### Results for point defects in crystals that contain sulfur: distance to the site's neighbours and change in volume per atom

Using the unnamed code with LDA, we calculated the distance to the site's neighbours and change in volume per atom of 8 point defects in crystals that contain sulfur. The table summarizes the values.

```
crystal      crystal structure                                                                defect  mean distance to neighbours (Å)  change in volume (%)
Hg8Te2Se3S3               P3m1                                            Br-doped, cell of 48 atoms                           2.9314                 0.972
Hg6TeSe3S2                P3m1                                            Cl-doped, cell of 48 atoms                           2.8463                 1.104
Cd7Te2S5                   R3m                                            Bi-doped, cell of 42 atoms                           2.7553                 0.080
NbPbS2                P6_3/mmc                                             I-doped, cell of 32 atoms                           2.7297                 1.926
Mg2SeS                    C2/m  P-doped, −2.4% biaxial strain in the (11-20) plane, cell of 36 atoms                           2.5824                 0.767
In4SeS5                     C2                                            Ge-doped, cell of 40 atoms                           2.5442                -0.420
Cu2SnS3                     Cc                                                               5.56% P                           2.3348                -0.098
TaAu3Te2S2                Cmm2   Nb-doped, −0.8% biaxial strain in the (010) plane, cell of 32 atoms                           2.3266                -0.086
```

In most cases, a larger distance to the site's neighbours goes together with a larger change in volume per atom. Compare Br-doped Hg8Te2Se3S3 and I-doped NbPbS2: the distance to the site's neighbours is larger for Br-doped Hg8Te2Se3S3 (2.9314 Å as opposed to 2.7297 Å), yet the change in volume per atom of Br-doped Hg8Te2Se3S3 is smaller, at 0.972 % against 1.926 %.

The 4 crystals that contain selenium have a mean distance to the site's neighbours of 2.7261 Å. For the others, the mean is 2.5366 Å. At the upper end of the distance to the site's neighbours values is Br-doped Hg8Te2Se3S3, with 2.9314 Å. At the lower end is Nb-doped TaAu3Te2S2, with 2.3266 Å.